# Point defects in crystals that contain germanium: calculated distance to the site's neighbours and change in volume per atom

This table collects our PBE+D3(BJ) results for the distance to the site's neighbours and change in volume per atom of 17 point defects in crystals that contain germanium. We run all calculations in VASP 6.6.1.

| crystal | crystal structure | defect | mean distance to neighbours (Å) | change in volume (%) |
|---|---|---|---|---|
| ZrGeSeS3 | P3m1 | 16.7% P | 2.6186 | -2.3 |
| Ni11Ge2Te4 | P4mm | 25% S | 2.1996 | -4.0 |
| Ga3TlGe4Te4 | Cm | Pb-doped, cell of 24 atoms | 2.9045 | 2.6 |
| GeSnSe4 | P-3m1 | Ga-doped, cell of 24 atoms | 2.6234 | -1.8 |
| Ge2Sn | P3m1 | P-doped, cell of 24 atoms | 2.5568 | -0.1 |
| Si8GeC7 | Pm | 12.5% P | 1.8611 | -0.5 |
| HfTiGe2O8 | Pmm2 | 6.25% Cl | 2.4945 | 0.6 |
| Mg2Ge | antifluorite | Zn-doped, cell of 24 atoms | 2.7088 | -1.1 |
| Ge3N4 | P6_3/m | C-doped, cell of 28 atoms | 1.9187 | 1.2 |
| Ge4Sn | Imm2 | 12.5% As | 2.5017 | 1.5 |
| GeSn3Se8 | P-3m1 | V-doped, cell of 36 atoms | 2.5123 | -2.7 |
| Ge | P6_3/mmc | 12.5% Ga | 2.4855 | -0.1 |
| LaAuGe | P6_3mc | 25% Al | 2.6204 | 0.7 |
| GeSn4Se5S5 | P3m1 | 8.33% Bi | 2.8352 | 0.7 |
| GaGeTe | R-3m | 12.5% As | 2.4539 | -2.8 |
| GeSeS | P3m1 | Ta-doped, cell of 27 atoms | 2.5243 | 2.6 |
| GePb2C | P-4m2 | 25% P | 2.7003 | -1.0 |

In this table, change in volume per atom and distance to the site's neighbours show no clear relation.